The following table collects the calculated gap between filled and empty levels and substitution energy of 10 cobalt-doped crystals that contain oxygen. The calculations were carried out in the unnamed code at the PBEsol level.

```
crystal     crystal structure                      defect  gap between filled and empty levels (eV)  substitution energy (eV)
Mg2Al3GaO8               R-3m  Co-doped, cell of 28 atoms                                      1.39                      5.14
AlCuO2               P6_3/mmc  Co-doped, cell of 32 atoms                                      0.97                      4.75
YCuO2                    R-3m  Co-doped, cell of 28 atoms                                      0.79                      0.93
GeO2                 P4_12_12  Co-doped, cell of 24 atoms                                      0.69                      3.96
AlGa2InO6                  Cm  Co-doped, cell of 30 atoms                                      0.14                      3.36
LiAlO2               P4_12_12  Co-doped, cell of 32 atoms                                      0.10                      6.31
LaAlO3                   R-3c  Co-doped, cell of 40 atoms                                      0.06                      6.54
GaInO3               P6_3/mmc  Co-doped, cell of 40 atoms                                      0.00                      3.48
ZnO                  wurtzite  Co-doped, cell of 48 atoms                                      0.00                      1.97
BiFeO3                    R3c  Co-doped, cell of 30 atoms                                      0.00                      1.18
```

- A relation between the gap between filled and empty levels and the substitution energy is not apparent from these data.
- Averaged over the 5 crystals that contain aluminium, the substitution energy is 5.22 eV, compared with 2.30 eV for the others.
- The substitution energy ranges from 0.93 eV for Co-doped YCuO2 to 6.54 eV for Co-doped LaAlO3.

All defects considered are neutral. Their energies are given for exchange of atoms with the pure elements.